# Table of minimum optical phonon frequency, bulk modulus, shear modulus and density for crystals that contain germanium

The following minimum optical phonon frequency, bulk modulus, shear modulus and density of 8 crystals that contain germanium come from calculations I ran in the unnamed code with PBE.

```json
[
  {"crystal": "CoIrGe2", "structure": "P2_1", "min. optical phonon at Γ (cm⁻¹)": 85.91, "bulk modulus (GPa)": 106.9, "shear modulus (GPa)": 44.53, "density (g/cm³)": 11.637},
  {"crystal": "NiPtSiGe", "structure": "Pmc2_1", "min. optical phonon at Γ (cm⁻¹)": 61.55, "bulk modulus (GPa)": 155.1, "shear modulus (GPa)": 68.70, "density (g/cm³)": 10.157},
  {"crystal": "Si14GeC", "structure": "P-42m", "min. optical phonon at Γ (cm⁻¹)": 104.23, "bulk modulus (GPa)": 94.8, "shear modulus (GPa)": 66.26, "density (g/cm³)": 2.599},
  {"crystal": "Zn2GeSnN4", "structure": "Pc", "min. optical phonon at Γ (cm⁻¹)": 103.83, "bulk modulus (GPa)": 146.0, "shear modulus (GPa)": 77.74, "density (g/cm³)": 6.129},
  {"crystal": "TiNiGe2", "structure": "Pmn2_1", "min. optical phonon at Γ (cm⁻¹)": 47.89, "bulk modulus (GPa)": 108.0, "shear modulus (GPa)": 37.00, "density (g/cm³)": 6.955},
  {"crystal": "Si14GePb", "structure": "P-42m", "min. optical phonon at Γ (cm⁻¹)": 66.28, "bulk modulus (GPa)": 79.2, "shear modulus (GPa)": 54.15, "density (g/cm³)": 3.228},
  {"crystal": "Ge4Se3S", "structure": "Pm-3m", "min. optical phonon at Γ (cm⁻¹)": -134.70, "bulk modulus (GPa)": 59.0, "shear modulus (GPa)": 45.52, "density (g/cm³)": 5.258},
  {"crystal": "Ge3P4", "structure": "P6_3/m", "min. optical phonon at Γ (cm⁻¹)": -176.59, "bulk modulus (GPa)": 48.8, "shear modulus (GPa)": 17.82, "density (g/cm³)": 3.352}
]
```

The minimum optical phonon frequency ranges from -176.59 cm⁻¹ for Ge3P4 to 104.23 cm⁻¹ for Si14GeC. As a rule, a higher minimum optical phonon frequency goes with a higher shear modulus in this table, with some exceptions. The tendency does not hold for CoIrGe2 and NiPtSiGe. Although CoIrGe2 has the higher minimum optical phonon frequency, 85.91 cm⁻¹ compared with 61.55 cm⁻¹, its shear modulus of 44.53 GPa is lower than the 68.70 GPa of NiPtSiGe. A negative frequency in the table below is an imaginary one, and it shows that the structure is not stable in this arrangement.